### Mean nearest-neighbour distance and density across crystals that contain silver, as calculated

CP2K calculations at the rev-vdW-DF2 level supplied the mean nearest-neighbour distance and density of the 9 crystals that contain silver collected here. The mean atomic mass is not a calculated result. It follows directly from the chemical formula.

\begin{tabular}{lrrrr}
\hline
crystal & structure & mean nearest-neighbour distance (Å) & density (g/cm³) & mean atomic mass (u) \\
\hline
LuAgO2 & R-3m & 2.12 & 8.3 & 78.71 \\
LiTa2AgS6 & Cmmm & 2.49 & 5.5 & 66.91 \\
InCu2Ag & P-6m2 & 2.56 & 7.9 & 87.45 \\
AgCl & zinc blende & 2.60 & 4.4 & 71.66 \\
Ag2SiSn & Pmn2\_1 & 2.75 & 7.3 & 90.63 \\
GaAg2 & P-62m & 2.76 & 9.2 & 95.15 \\
Sc2Hf2Cu3Ag & I4mm & 2.81 & 8.8 & 93.18 \\
SrAg5 & P6/mmm & 2.92 & 7.9 & 104.50 \\
ScHfAg2 & P4/mmm & 2.94 & 9.3 & 109.80 \\
\hline
\end{tabular}

The largest mean nearest-neighbour distance in the table belongs to ScHfAg2, at 2.94 Å, and the smallest mean nearest-neighbour distance to LuAgO2, at 2.12 Å. Sorting the table by mean atomic mass reveals a broad trend: crystals with a higher mean atomic mass mostly have a larger mean nearest-neighbour distance too. One pair that goes against it is LuAgO2 and LiTa2AgS6. Although LuAgO2 has the higher mean atomic mass, 78.71 u compared with 66.91 u, its mean nearest-neighbour distance of 2.12 Å is smaller than the 2.49 Å of LiTa2AgS6.